# Elastic constant C13, elastic constant C11 and band gap of crystals that contain barium

For 18 crystals that contain barium, elastic constant C13, elastic constant C11 and band gap were calculated with PBEsol, using VASP 6.6.1. The table gives the results. Unlike the other columns, the mean atomic mass needs no calculation. The formula fixes it.

<table>
<tr><th>crystal</th><th>C13 (GPa)</th><th>mean atomic mass (u)</th><th>C11 (GPa)</th><th>band gap (eV)</th></tr>
<tr><td>BaLi4P2 (I4_1/amd)</td><td>13.1</td><td>32.4</td><td>69.9</td><td>1.142</td></tr>
<tr><td>Ba2MnCrO6 (P4/mmm)</td><td>131.5</td><td>47.8</td><td>291.9</td><td>0.000</td></tr>
<tr><td>BaMg2Si2 (I4/mmm)</td><td>34.9</td><td>48.4</td><td>107.6</td><td>0.000</td></tr>
<tr><td>BaBe2As2 (I4/mmm)</td><td>38.4</td><td>61.0</td><td>142.6</td><td>0.000</td></tr>
<tr><td>BaNa2 (P6_3/mmc)</td><td>4.2</td><td>61.1</td><td>17.6</td><td>0.000</td></tr>
<tr><td>BaLi2Se2 (I4/mmm)</td><td>24.5</td><td>61.8</td><td>89.3</td><td>1.546</td></tr>
<tr><td>BaZr2PbO6 (P4/mmm)</td><td>87.3</td><td>62.3</td><td>318.9</td><td>3.303</td></tr>
<tr><td>Ba2TaSnO6 (P4/mmm)</td><td>66.0</td><td>67.0</td><td>297.8</td><td>0.000</td></tr>
<tr><td>BaZrSeO2 (P4/mmm)</td><td>27.8</td><td>67.9</td><td>245.2</td><td>1.609</td></tr>
<tr><td>BaPdO2 (P4/mmm)</td><td>58.2</td><td>68.9</td><td>254.6</td><td>0.000</td></tr>
<tr><td>BaMgGa3 (I-4m2)</td><td>32.4</td><td>74.2</td><td>78.1</td><td>0.000</td></tr>
<tr><td>BaO (P4_2/mnm)</td><td>53.6</td><td>76.7</td><td>38.8</td><td>1.538</td></tr>
<tr><td>BaCu2Se2 (I4/mmm)</td><td>47.3</td><td>84.5</td><td>121.7</td><td>0.267</td></tr>
<tr><td>BaSe3 (P-42_1m)</td><td>21.7</td><td>93.6</td><td>58.7</td><td>0.941</td></tr>
<tr><td>BaPbO2 (R-3m)</td><td>36.7</td><td>94.1</td><td>52.6</td><td>0.000</td></tr>
<tr><td>BaGe2 (CdI2 type)</td><td>32.5</td><td>94.2</td><td>92.4</td><td>0.000</td></tr>
<tr><td>BaTiTe3 (P3m1)</td><td>31.2</td><td>113.6</td><td>63.5</td><td>0.230</td></tr>
<tr><td>BaSn2 (P-3m1)</td><td>25.3</td><td>124.9</td><td>71.7</td><td>0.000</td></tr>
</table>

As a rule, where the elastic constant C13 is higher, the elastic constant C11 is higher too. The tendency does not always hold. For BaO, the elastic constant C13 is higher than for BaZrSeO2 (53.6 GPa against 27.8 GPa), and still its elastic constant C11 is lower (38.8 GPa against 245.2 GPa). Mean elastic constant C11: 214.3 GPa for the 7 crystals that contain oxygen, 83.0 GPa for the others. Of all entries, BaZr2PbO6 shows the highest elastic constant C11 (318.9 GPa) and BaNa2 the lowest (17.6 GPa).